Computed transverse speed of sound, Young's modulus and bulk modulus of crystals of space group C2

For 13 crystals of space group C2, the table gives the transverse speed of sound, Young's modulus and bulk modulus that UPET yields at the PET-MAD-S 1.6 level. The column for mean atomic mass follows directly from each formula and involves no calculation of the crystal.

\begin{tabular}{lrrrr}
\hline
crystal & mean atomic mass (u) & transverse speed of sound (km/s) & Young's modulus (GPa) & bulk modulus (GPa) \\
\hline
CdCu2SnSe2S2 & 72.53 & 2.01 & 57.5 & 62 \\
AlGa2In4As7 & 82.15 & 2.44 & 80.0 & 59 \\
Li2In2SeS3 & 52.33 & 2.17 & 45.4 & 39 \\
Al2Ga2Bi2SbP & 95.51 & 2.32 & 76.2 & 52 \\
Zn3CuSiSn3P8 & 55.73 & 3.02 & 100.2 & 72 \\
Cd2Sn2Bi3Sb & 151.37 & 1.52 & 41.1 & 38 \\
Cd2Hg3Te4Se & 141.60 & 1.35 & 33.9 & 40 \\
Hf3Ge3N8 & 61.82 & 2.64 & 153.2 & 149 \\
Mg4CdHg5Te10 & 124.43 & 1.34 & 29.3 & 38 \\
Al4N3F3 & 20.69 & 4.90 & 209.0 & 129 \\
Ta3NbAs3P & 111.44 & 2.99 & 243.8 & 163 \\
Si8Ge7C & 46.57 & 3.85 & 144.2 & 89 \\
Ga2Cu2TeS3 & 61.29 & 2.50 & 80.8 & 70 \\
\hline
\end{tabular}

A higher Young's modulus tends to go with a higher bulk modulus in this set. One exception involves AlGa2In4As7 and CdCu2SnSe2S2. The Young's modulus of AlGa2In4As7 is higher (80.0 GPa against 57.5 GPa), but its bulk modulus is lower (59 GPa against 62 GPa).